Formation energy and minimum direct gap for a set of crystals that contain tantalum

Table contents: formation energy and minimum direct gap of 11 crystals that contain tantalum, from r2SCAN calculations performed with VASP 6.6.1.

<table>
<tr><th>crystal</th><th>formation energy (eV/atom)</th><th>minimum direct gap (eV)</th></tr>
<tr><td>TaZn2N3 (C2/m)</td><td>-0.519</td><td>1.368</td></tr>
<tr><td>TaAuN2 (R-3m)</td><td>-0.624</td><td>0.596</td></tr>
<tr><td>Ta3VS10 (Amm2)</td><td>-0.710</td><td>0.637</td></tr>
<tr><td>TaPb2BiO6 (R-3)</td><td>-1.927</td><td>2.303</td></tr>
<tr><td>TaNO (P2_1/c)</td><td>-2.203</td><td>2.551</td></tr>
<tr><td>LaTaSn2O6 (R-3)</td><td>-2.505</td><td>3.038</td></tr>
<tr><td>YTaPb2O6 (Pmm2)</td><td>-2.560</td><td>2.938</td></tr>
<tr><td>Ba2TaBiO6 (Pmm2)</td><td>-2.685</td><td>2.676</td></tr>
<tr><td>Sc2TaNbO8 (P2)</td><td>-3.461</td><td>4.155</td></tr>
<tr><td>YScTa2O8 (P2)</td><td>-3.536</td><td>4.705</td></tr>
<tr><td>YTaO4 (C2/c)</td><td>-3.598</td><td>4.747</td></tr>
</table>

A higher formation energy is mostly accompanied by a smaller minimum direct gap. LaTaSn2O6 deviates from this trend: its formation energy (-2.505 eV/atom) exceeds that of Ba2TaBiO6 (-2.685 eV/atom), yet its minimum direct gap (3.038 eV) is larger than that of Ba2TaBiO6 (2.676 eV).